Collected here are 9 crystals of space group C2/m that contain selenium together with their mean nearest-neighbour distance, maximum atomic spin moment and density, as calculated in VASP with PBEsol. The mean atomic mass in the table is not a result of the calculations but follows directly from the formula.

| crystal | mean nearest-neighbour distance (Å) | mean atomic mass (u) | max. spin moment of an atom (μB) | density (g/cm³) |
|---|---|---|---|---|
| MnSbSe2I | 2.66 | 92.31 | 4.248 | 5.9 |
| V2TeSe | 2.53 | 77.11 | 2.078 | 7.1 |
| NbV3Se8 | 2.47 | 73.12 | 1.251 | 6.3 |
| FeCo2Se4 | 2.35 | 69.94 | 0.963 | 7.6 |
| MnCr2Se4 | 2.50 | 67.83 | 3.841 | 6.1 |
| Cr3Se4 | 2.50 | 67.41 | 3.118 | 6.0 |
| Mn3Se2S | 2.55 | 59.14 | 4.072 | 5.6 |
| Mn2SeS | 2.54 | 55.23 | 4.044 | 5.3 |
| Li2FeSe3 | 2.46 | 51.11 | 1.679 | 4.9 |

Of the crystals in the table, MnSbSe2I has the largest maximum atomic spin moment, at 4.248 μB, while FeCo2Se4 has the smallest, at 0.963 μB. On the whole, the mean nearest-neighbour distance is larger where the maximum atomic spin moment is larger, although the rule is not strict. Not every pair fits, however. Compared with V2TeSe, MnCr2Se4 has the larger maximum atomic spin moment, 3.841 μB against 2.078 μB, and still its mean nearest-neighbour distance of 2.50 Å is smaller than the 2.53 Å of V2TeSe. Among the crystals, 4 contain manganese. Their maximum atomic spin moment averages 4.051 μB, while that of the others averages 1.818 μB.